Below are 10 films with (010) faces. For each, ionisation energy and electron affinity were calculated with PBEsol, using CP2K 2026.2. These calculations start from structures relaxed with another method, PBE.

```
crystal          crystal structure    film  ionisation energy (eV)  electron affinity (eV)
Sc4AlInN6(010)                Cmmm   6.7 Å                     3.8                     2.9
SnSiO4(010)                   Cmmm   9.8 Å                     7.0                     5.8
Cd5Te4Se(010)                  R3m   4.6 Å                     5.5                     3.5
HfTi2Si3C6(010)                 Cm   4.8 Å                     4.3                     4.3
Sc2GeTe3Se(010)               Imm2   8.8 Å                     4.5                     4.0
HfSnO4(010)                   Cmmm  10.3 Å                     7.1                     6.1
Ta2O5(010)                    Pmmn  19.7 Å                     5.6                     4.6
TaTlS3(010)                   Pnma   7.1 Å                     5.9                     3.9
ZrTiN2O(010)                    Cc  10.8 Å                     5.9                     4.3
SiO2(010)                       Cc  13.2 Å                     6.6                     4.9
```

HfSnO4(010) has the highest ionisation energy in the table, 7.1 eV. The lowest ionisation energy belongs to Sc4AlInN6(010), with 3.8 eV. Sorted by ionisation energy, the crystals show a mostly rising electron affinity. A crystal with a higher ionisation energy usually has a larger electron affinity. Compare TaTlS3(010) and HfTi2Si3C6(010). For TaTlS3(010), the ionisation energy is 5.9 eV, for HfTi2Si3C6(010) it is 4.3 eV. So the ionisation energy of TaTlS3(010) is higher. But the electron affinity of TaTlS3(010), 3.9 eV, is smaller than that of HfTi2Si3C6(010), 4.3 eV. Of the crystals in the table, 5 contain oxygen. Mean ionisation energy of this group: 6.4 eV. Mean ionisation energy of the others: 4.8 eV.